### Calculated distance to the site's neighbours and density of states near the Fermi level of point defects in crystals that contain germanium

Listed here are 9 point defects in crystals that contain germanium with their distance to the site's neighbours and density of states near the Fermi level. The values come from calculations with PBEsol, run in the unnamed code.

| crystal | crystal structure | defect | mean distance to neighbours (Å) | DOS within 0.4 eV of the Fermi level (states/eV per atom) |
|---|---|---|---|---|
| Ge2Sn3 | Cm | Sb-doped, cell of 30 atoms | 3.13 | 0.44 |
| NiPdGe2 | P2_1/m | 6.25% Ga | 2.59 | 0.31 |
| CoPtSiGe | Pmc2_1 | Ni-doped, cell of 32 atoms | 2.55 | 0.29 |
| WMoSi2Ge2 | Amm2 | Zr-doped, cell of 36 atoms | 2.71 | 0.25 |
| SiGe2Sn | P3m1 | Sb-doped, cell of 32 atoms | 2.67 | 0.25 |
| Si5Ge6Pb | P3m1 | As-doped, cell of 36 atoms | 2.60 | 0.21 |
| Si3Ge3SnC | Pmm2 | N-doped, cell of 32 atoms | 2.14 | 0.18 |
| Si2Ge3C | P3m1 | Al-doped, cell of 54 atoms | 2.36 | 0.11 |
| Si4Ge5Sn | R3m | Ga-doped, cell of 40 atoms | 2.42 | 0.09 |

A larger distance to the site's neighbours goes, on the whole, with a higher density of states near the Fermi level. Against the trend, Zr-doped WMoSi2Ge2 combines a larger distance to the site's neighbours than NiPdGe2 with 6.25% Ga (2.71 Å versus 2.59 Å) with a lower density of states near the Fermi level (0.25 states/eV per atom versus 0.31 states/eV per atom). Sb-doped Ge2Sn3 shows the largest distance to the site's neighbours in the table (3.13 Å), while N-doped Si3Ge3SnC shows the smallest (2.14 Å).